## The ionisation energy, minimum direct gap and electron affinity of films with (11-20) faces

I used SIESTA with PW91 to calculate the ionisation energy, minimum direct gap and electron affinity for 9 films with (11-20) faces. The table gives the values I obtained.

```
crystal              crystal structure                    film  ionisation energy (eV)  minimum direct gap (eV)  electron affinity (eV)
SiPbC2(11-20)                     P3m1                   5.1 Å                   4.485                     0.42                     4.2
In2PN(11-20)                      P3m1                   5.8 Å                   5.146                     0.66                     4.6
CuCl(11-20)                   wurtzite                   7.7 Å                   5.247                     1.65                     3.6
Al2PN(11-20)                       R3m                   3.4 Å                   5.775                     2.77                     3.0
MgTe(11-20)                   wurtzite                  20.5 Å                   5.851                     2.55                     3.3
Ga5In3Bi2N10(11-20)                  –  8 Å, Bi at the surface                   4.666                     1.49                     3.2
Sc2Ga5In3N10(11-20)                  –  8 Å, Sc at the surface                   4.171                     1.38                     2.8
Si(11-20)                     P6_3/mmc        11.4 Å, H-capped                   4.782                     1.61                     3.5
MgSe(11-20)                   wurtzite                  10.5 Å                   6.310                     2.84                     3.5
```

At the top of the range for minimum direct gap is MgSe(11-20) with 2.84 eV, and at the bottom is SiPbC2(11-20) with 0.42 eV. In general I found that a larger minimum direct gap goes together with a higher ionisation energy, but not in every case. For Ga5In3Bi2N10(11-20) and In2PN(11-20), the relation is reversed. The minimum direct gap of Ga5In3Bi2N10(11-20) is larger (1.49 eV against 0.66 eV), but its ionisation energy is lower (4.666 eV against 5.146 eV). The mean minimum direct gap is 1.18 eV among the 3 crystals that contain indium and 1.97 eV among those that do not.